# Maximum atomic spin moment and gap between filled and empty levels computed for point defects in crystals that contain niobium

For 8 point defects in crystals that contain niobium, the maximum atomic spin moment and gap between filled and empty levels given below were obtained from HSE06 calculations performed with VASP. Structural relaxation had been carried out beforehand using r2SCAN.

| crystal | crystal structure | defect | max. spin moment of an atom (μB) | gap between filled and empty levels (eV) |
|---|---|---|---|---|
| Nb2Cu3O8 | P-1 | N-doped, cell of 26 atoms | 0.740 | 1.544 |
| LiNbO3 | R3c | Y-doped, cell of 40 atoms | 0.705 | 2.080 |
| LiNbO2 | P6_3/mmc | 25% Ti | 0.852 | 1.001 |
| TaNbO5 | P2_1/m | 10% N | 0.574 | 0.456 |
| Ba2LaNbO6 | C2/m | 25% Sn | 0.134 | 0.000 |
| NbInO4 | P2/c | Cd-doped, cell of 24 atoms | 0.191 | 0.000 |
| HfNb3O6 | R-3 | Ta-doped, cell of 40 atoms | 0.093 | 0.491 |
| Ba3Nb2O8 | R-3m | Ge-doped, cell of 26 atoms | 0.478 | 0.613 |

In general, a larger maximum atomic spin moment is accompanied by a larger gap between filled and empty levels. One departure from the trend involves LiNbO2 with 25% Ti and Y-doped LiNbO3: LiNbO2 with 25% Ti has the larger maximum atomic spin moment of the two (0.852 μB versus 0.705 μB) but the smaller gap between filled and empty levels (1.001 eV versus 2.080 eV).